Here you will find 13 crystals that contain nickel with their minimum optical phonon frequency, longitudinal speed of sound and density, each value calculated using MEAM as implemented in LAMMPS 22 Jul 2025.

| crystal | structure | min. optical phonon at Γ (cm⁻¹) | longitudinal speed of sound (km/s) | density (g/cm³) |
|---|---|---|---|---|
| Al2CoNi | Pmma | 101.5 | 6.72 | 6.008 |
| MnFe3Ni8 | C2/m | 115.8 | 5.83 | 8.440 |
| Mn2CoNi5 | Pmmm | 142.3 | 5.69 | 8.508 |
| Mn3Co2Ni7 | Pmmm | 96.2 | 5.70 | 8.512 |
| MnFeCo3Ni3 | P-4m2 | 141.1 | 5.87 | 8.550 |
| MnCo3Ni | R3m | 83.8 | 5.80 | 8.576 |
| FeNi4 | C2/m | 148.6 | 5.78 | 8.628 |
| FeCoNi6 | P4/mmm | 145.5 | 5.98 | 8.721 |
| Ni2Cu3 | C2/m | 178.3 | 5.28 | 8.944 |
| Ni6Pd | Immm | 88.8 | 5.60 | 9.395 |
| Ni3Pd | Pmmn | 128.1 | 5.44 | 9.711 |
| NiPd | P4/mmm | 172.2 | 5.14 | 10.447 |
| Ni3Pt5 | Cmm2 | 93.0 | 4.39 | 17.543 |

Of all entries, Al2CoNi has the highest longitudinal speed of sound (6.72 km/s) and Ni3Pt5 has the lowest longitudinal speed of sound (4.39 km/s). Crystals with a higher density tend to have a lower longitudinal speed of sound, though the trend has exceptions. Compare FeCoNi6 with Mn2CoNi5. The density is 8.721 g/cm³ for FeCoNi6 and 8.508 g/cm³ for Mn2CoNi5, so FeCoNi6 has the higher density. Even so, its longitudinal speed of sound is higher: 5.98 km/s against 5.69 km/s. If you separate out the 6 crystals that contain cobalt, their mean longitudinal speed of sound comes to 5.96 km/s. The remaining crystals have a mean of 5.35 km/s.